## Calculated distance to the site's neighbours, change in volume per atom and maximum gap near the Fermi level of fluorine-doped crystals

This page gives calculated distance to the site's neighbours, change in volume per atom and maximum gap near the Fermi level for 8 fluorine-doped crystals. The calculations were done in the unnamed plane-wave code at the PBE level.

| crystal | crystal structure | defect | mean distance to neighbours (Å) | change in volume (%) | max. gap near the Fermi level (eV) |
|---|---|---|---|---|---|
| Ag4SO | P-43m | F-doped, cell of 24 atoms | 2.2802 | 3.2 | 0.301 |
| ZnO | wurtzite | F-doped, cell of 36 atoms | 2.2143 | 1.8 | 0.666 |
| Zn2GeSnO6 | R3 | F-doped, cell of 40 atoms | 2.2671 | 2.2 | 0.910 |
| TaNbO5 | P2_1/m | F-doped, cell of 28 atoms | 2.1029 | 0.2 | 1.819 |
| TiO2 | Pnnm | F-doped, −1.5% biaxial strain in the (100) plane, cell of 48 atoms | 2.1394 | 0.4 | 2.009 |
| NaTi2BiO6 | C2/m | F-doped, cell of 30 atoms | 2.0955 | 2.9 | 2.473 |
| Si3GeO8 | P2/m | F-doped, cell of 48 atoms | 1.9889 | 2.5 | 3.147 |
| SiO2 | rutile | F-doped, +1% biaxial strain in the (001) plane, cell of 24 atoms | 1.9694 | 2.5 | 4.086 |

- In terms of maximum gap near the Fermi level, F-doped Ag4SO sits at the low end with 0.301 eV and F-doped SiO2 at the high end with 4.086 eV.
- There is a rough trend that the maximum gap near the Fermi level is smaller where the distance to the site's neighbours is larger.
- F-doped Zn2GeSnO6 and F-doped ZnO do not follow this. The distance to the site's neighbours of F-doped Zn2GeSnO6 is larger (2.2671 Å versus 2.2143 Å), but its maximum gap near the Fermi level of 0.910 eV is larger than the 0.666 eV of F-doped ZnO.